Change in volume per atom, distance to the site's neighbours and maximum gap near the Fermi level for a set of indium-doped crystals

This section collects change in volume per atom, distance to the site's neighbours and maximum gap near the Fermi level for 6 indium-doped crystals. The values are results of r2SCAN+SOC calculations carried out with the unnamed code.

\begin{tabular}{lrrrrr}
\hline
crystal & crystal structure & defect & change in volume (\%) & mean distance to neighbours (Å) & max. gap near the Fermi level (eV) \\
\hline
MgGeP2 & I-42d & In-doped, cell of 40 atoms & 1.337 & 2.526 & 1.78 \\
ZnGeP2 & I-42d & In-doped, cell of 40 atoms & 1.614 & 2.524 & 1.43 \\
Cu2HgGeS4 & Pmn2\_1 & In-doped, cell of 32 atoms & 1.785 & 2.456 & 0.39 \\
BeAg2SiS4 & I-4 & In-doped, cell of 40 atoms & 2.107 & 2.443 & 2.50 \\
AlGa3O6 & R3 & In-doped, cell of 40 atoms & 2.970 & 2.121 & 3.77 \\
ZnGeO3 & R3c & In-doped, cell of 40 atoms & 3.550 & 2.117 & 2.40 \\
\hline
\end{tabular}

Of all entries, In-doped MgGeP2 shows the smallest change in volume per atom, 1.337 %, and In-doped ZnGeO3 the largest, 3.550 %. The ranking by change in volume per atom is the exact reverse of the ranking by distance to the site's neighbours for every crystal in the table.